For 8 crystals of space group C2/m, the following table gives the maximum atomic spin moment and band gap as calculated with rSCAN in VASP 6.6.1. The structures used here come from an earlier relaxation with PBEsol. We did not calculate the mean atomic mass. It is simply worked out from the chemical formula.

| crystal | max. spin moment of an atom (μB) | band gap (eV) | mean atomic mass (u) |
|---|---|---|---|
| NaCrO2 | 2.81 | 2.575 | 27 |
| LiCrO2 | 2.77 | 2.547 | 23 |
| KCrO2 | 2.83 | 2.498 | 31 |
| CrAgO2 | 2.79 | 1.570 | 48 |
| Co2Rh | 1.99 | 0.000 | 74 |
| Ni3Pt2 | 0.82 | 0.000 | 113 |
| FeCoPt | 3.03 | 0.000 | 103 |
| VPt2Te2Se4 | 1.75 | 0.000 | 112 |

On the whole, crystals with a larger band gap have a lower mean atomic mass, though not every pair follows this. Not every crystal fits, though. NaCrO2 has a larger band gap than LiCrO2 (2.575 eV against 2.547 eV), yet a higher mean atomic mass (27 u against 23 u). If we split the table, the 4 crystals that contain oxygen come to a mean band gap of 2.298 eV, against 0.000 eV for all others.